Computed maximum atomic spin moment and change in volume per atom of point defects in crystals that contain vanadium

For 8 point defects in crystals that contain vanadium, the maximum atomic spin moment and change in volume per atom given here come from PBEsol calculations run in the unnamed code.

| crystal | crystal structure | defect | max. spin moment of an atom (μB) | change in volume (%) |
|---|---|---|---|---|
| LuVO4 | I4_1/amd | P-doped, cell of 36 atoms | 0.32 | 3.026 |
| Sr3V2O8 | R-3m | Rb-doped, cell of 52 atoms | 0.06 | 1.198 |
| NbVO4 | I4_1md | 25% W | 1.35 | −0.384 |
| VO2 | rutile | 6.25% F | 0.93 | 1.371 |
| ScVO4 | I4_1/a | 10% Pb | 0.09 | 1.968 |
| TaNbV2O10 | Pm | 5% N | 0.37 | 0.085 |
| VFe2N3 | P3m1 | Mn-doped, cell of 24 atoms | 1.33 | −1.038 |
| VRu | CsCl type | 12.5% Mn | 3.41 | 0.015 |

P-doped LuVO4 has the largest change in volume per atom in the table (3.026 %), and Mn-doped VFe2N3 has the smallest change in volume per atom (−1.038 %). Crystals with a larger maximum atomic spin moment mostly have a smaller change in volume per atom, though not without exception. Compare P-doped LuVO4 with Rb-doped Sr3V2O8: the maximum atomic spin moment is 0.32 μB against 0.06 μB, while the change in volume per atom is 3.026 % against 1.198 %, so the change in volume per atom of P-doped LuVO4 is larger despite its larger maximum atomic spin moment. VRu with 12.5% Mn and Mn-doped VFe2N3 likewise break the trend. The maximum atomic spin moment of VRu with 12.5% Mn is larger, at 3.41 μB compared with 1.33 μB, whereas its change in volume per atom is larger: 0.015 % against −1.038 % for Mn-doped VFe2N3.